The table lists the basal-plane phonon-limited resistivity at 300 K and maximum zone-centre phonon frequency without LO shift of 9 crystals that contain carbon, calculated with PBEsol in the unnamed code.

| crystal | structure | basal-plane phonon-limited resistivity at 300 K (μΩ cm) | max. phonon at Γ, no LO shift (cm⁻¹) |
|---|---|---|---|
| Nb4Ru2CN | P-3m1 | 49 | 649 |
| TaNb4CN4 | P3m1 | 16 | 685 |
| TiTaC2 | R-3m | 14 | 728 |
| ZrNbC2 | R-3m | 20 | 681 |
| TiTaNb2C4 | I-4m2 | 16 | 662 |
| Zr2TaC2N | P3m1 | 30 | 607 |
| TaNb2CN2 | P3m1 | 14 | 684 |
| HfTaC2 | R-3m | 15 | 711 |
| V3Al2WC2 | P3m1 | 13 | 710 |

A higher basal-plane phonon-limited resistivity at 300 K generally goes with a lower maximum zone-centre phonon frequency without LO shift, although not in every case. A departure from this pattern appears for TiTaC2 and V3Al2WC2. The basal-plane phonon-limited resistivity at 300 K is higher for TiTaC2 (14 μΩ cm) than for V3Al2WC2 (13 μΩ cm), yet the maximum zone-centre phonon frequency without LO shift is higher for TiTaC2 (728 cm⁻¹) than for V3Al2WC2 (710 cm⁻¹). The mean maximum zone-centre phonon frequency without LO shift is 656 cm⁻¹ among the 4 crystals that contain nitrogen and 698 cm⁻¹ among the others.